**Calculated maximum zone-centre phonon frequency without LO shift and mean nearest-neighbour distance: crystals that contain silicon**

The table lists maximum zone-centre phonon frequency without LO shift and mean nearest-neighbour distance for 12 crystals that contain silicon, calculated with vdW-DF-cx in SIESTA.

```json
[
  {"crystal": "Si3N4", "structure": "P6_3/m", "max. phonon at Γ, no LO shift (cm⁻¹)": 1033.89, "mean nearest-neighbour distance (Å)": 1.7459},
  {"crystal": "HfSiO4", "structure": "I4_1/amd", "max. phonon at Γ, no LO shift (cm⁻¹)": 1013.44, "mean nearest-neighbour distance (Å)": 1.7194},
  {"crystal": "HfSiC2", "structure": "P-4m2", "max. phonon at Γ, no LO shift (cm⁻¹)": 755.65, "mean nearest-neighbour distance (Å)": 2.0020},
  {"crystal": "CaSiF6", "structure": "Fm-3m", "max. phonon at Γ, no LO shift (cm⁻¹)": 707.56, "mean nearest-neighbour distance (Å)": 1.7874},
  {"crystal": "Si7Sn", "structure": "P-4m2", "max. phonon at Γ, no LO shift (cm⁻¹)": 489.80, "mean nearest-neighbour distance (Å)": 2.4129},
  {"crystal": "SiGe", "structure": "zinc blende", "max. phonon at Γ, no LO shift (cm⁻¹)": 407.64, "mean nearest-neighbour distance (Å)": 2.4246},
  {"crystal": "SiPbAs2", "structure": "I-42d", "max. phonon at Γ, no LO shift (cm⁻¹)": 401.97, "mean nearest-neighbour distance (Å)": 2.5488},
  {"crystal": "LaFeSi", "structure": "P4/nmm", "max. phonon at Γ, no LO shift (cm⁻¹)": 391.11, "mean nearest-neighbour distance (Å)": 2.5479},
  {"crystal": "HfSiSe", "structure": "P4/nmm", "max. phonon at Γ, no LO shift (cm⁻¹)": 342.04, "mean nearest-neighbour distance (Å)": 2.6879},
  {"crystal": "HfNiSi", "structure": "half-Heusler", "max. phonon at Γ, no LO shift (cm⁻¹)": 310.94, "mean nearest-neighbour distance (Å)": 2.4905},
  {"crystal": "RuSi2", "structure": "fluorite", "max. phonon at Γ, no LO shift (cm⁻¹)": 266.75, "mean nearest-neighbour distance (Å)": 2.4611},
  {"crystal": "In2Si", "structure": "antifluorite", "max. phonon at Γ, no LO shift (cm⁻¹)": 184.62, "mean nearest-neighbour distance (Å)": 2.9143}
]
```

Of the crystals listed, In2Si has the largest mean nearest-neighbour distance and HfSiO4 the smallest. As a tendency, maximum zone-centre phonon frequency without LO shift is lower in crystals whose mean nearest-neighbour distance is larger. SiPbAs2 and RuSi2 depart from this. The mean nearest-neighbour distance of SiPbAs2 is larger (2.5488 Å against 2.4611 Å), but its maximum zone-centre phonon frequency without LO shift is higher (401.97 cm⁻¹ against 266.75 cm⁻¹).